Calculated maximum zone-centre phonon frequency without LO shift and lattice parameter a of crystals of space group P3m1 that contain chlorine

Calculations with MACE-MPA-0 in MACE 0.3.16 gave the maximum zone-centre phonon frequency without LO shift and lattice parameter a of 9 crystals of space group P3m1 that contain chlorine, which are listed in the table. No calculation was needed for the mean atomic mass, which followed from the formula.

| crystal | max. phonon at Γ, no LO shift (cm⁻¹) | mean atomic mass (u) | a (Å) |
|---|---|---|---|
| CdHgSbCl | 159.64 | 117.55 | 4.807 |
| Hg2AsCl | 186.25 | 127.89 | 4.494 |
| CdHgAsCl | 194.84 | 105.84 | 4.504 |
| Cd2AsCl | 206.30 | 83.80 | 4.457 |
| NaAuCl2 | 229.13 | 72.72 | 4.381 |
| Cu2AsCl | 240.39 | 59.37 | 3.551 |
| Mn2AsCl | 241.11 | 55.06 | 4.041 |
| LiCrAsCl | 273.23 | 42.33 | 3.615 |
| CdHgPCl | 293.23 | 94.86 | 4.386 |

The lattice parameter a was largest for CdHgSbCl, with 4.807 Å, and smallest for Cu2AsCl, with 3.551 Å. Crystals with a larger lattice parameter a mostly had a higher mean atomic mass as well. An exception appeared between CdHgSbCl and Hg2AsCl. The lattice parameter a was 4.807 Å for CdHgSbCl and 4.494 Å for Hg2AsCl, but the mean atomic mass was 117.55 u and 127.89 u, so the mean atomic mass of CdHgSbCl was lower.